The table lists 10 oxygen vacancies. For each, the defect formation energy and gap between filled and empty levels come from PBEsol calculations run in ABINIT.

```
crystal     crystal structure                                     defect  defect formation energy (eV)  gap between filled and empty levels (eV)
AgO                    I4_1/a                O vacancy, cell of 31 atoms                           1.0                                       0.0
SiO2                       P1  O vacancy (site 1 of 8), cell of 23 atoms                           1.4                                       4.7
SnO2                 P4_2/mnm                O vacancy, cell of 23 atoms                           1.5                                       1.0
SnSiO4                     P2  O vacancy (site 4 of 6), cell of 35 atoms                           1.9                                       2.9
Si2GeO6                    C2  O vacancy (site 3 of 3), cell of 35 atoms                           4.1                                       4.6
Mg2Al3GaO8                 Cm  O vacancy (site 8 of 8), cell of 27 atoms                           5.7                                       3.0
ZrHf2TiO8               P-42m  O vacancy (4-fold site), cell of 23 atoms                           5.8                                       0.7
TiSi3O8                  Cmmm  O vacancy (site 1 of 3), cell of 23 atoms                           5.9                                       0.8
Al2O3                    C2/m  O vacancy (site 1 of 3), cell of 29 atoms                           6.6                                       3.3
YTaO4                    P2/c  O vacancy (3-fold site), cell of 23 atoms                           6.7                                       1.0
```

The gap between filled and empty levels ranges from 0.0 eV for the O vacancy in AgO to 4.7 eV for the O vacancy in SiO2. In this table the defect formation energy and the gap between filled and empty levels show no clear relation. Close in defect formation energy (5.7 eV for the O vacancy in Mg2Al3GaO8, 5.8 eV for the O vacancy in ZrHf2TiO8), the two differ clearly in gap between filled and empty levels: 3.0 eV and 0.7 eV. Averaged over the 4 crystals that contain silicon, the gap between filled and empty levels is 3.2 eV, against 1.5 eV for the rest.

The defects are neutral, and their energies are for atoms exchanged with the pure elements.